The following table gathers calculated surface energy and work function for 8 films with (001) faces. The calculations were performed in the unnamed code at the PBEsol level.

| crystal | crystal structure | film | surface energy (J/m²) | work function (eV) |
|---|---|---|---|---|
| MnGaFeAs(001) | P2_1 | 14.0 Å | 1.611 | 4.5 |
| NiSi(001) | Pnma | 5.5 Å | 2.094 | 4.3 |
| WMo2(001) | Fmmm | 6.6 Å | 3.245 | 4.8 |
| InP(001) | rock salt | 13.6 Å | 0.506 | 4.6 |
| YNi(001) | Pnma | 5.4 Å | 1.362 | 3.0 |
| ThPd(001) | Pnma | 8.7 Å | 1.563 | 3.2 |
| ZrRuP(001) | Pnma | 7.3 Å | 2.632 | 3.5 |
| PdSe2(001) | Pa-3 | 6.3 Å | 0.324 | 5.1 |

The surface energy does not appear to follow the work function in any consistent way here. The extremes of work function are found in PdSe2(001) (5.1 eV) and YNi(001) (3.0 eV).